## Crystals of space group P6/mmm: density, lattice parameter c, volume per atom and bulk modulus

Below are 7 crystals of space group P6/mmm, each with its density, lattice parameter c, volume per atom and bulk modulus as calculated with CHGNet 0.3.0 in the chgnet package.

```
crystal  density (g/cm³)   c (Å)  volume per atom (Å³)  bulk modulus (GPa)
Ti                  4.57  2.8224                17.379                  67
Zr                  6.54  3.0589                23.167                  96
NbB2                6.73  3.3977                 9.422                 289
CaNi5               6.78  3.9367                13.612                 134
CaCu5               6.54  4.0253                15.134                  86
CaZn5               5.68  4.2252                17.883                  61
CaPd5               8.50  4.4789                18.638                 104
```

Crystals with a higher density mostly have a higher bulk modulus too. Compare CaPd5 and NbB2. The density of CaPd5 is higher, 8.50 g/cm³ against 6.73 g/cm³, but its bulk modulus is lower: 104 GPa against 289 GPa.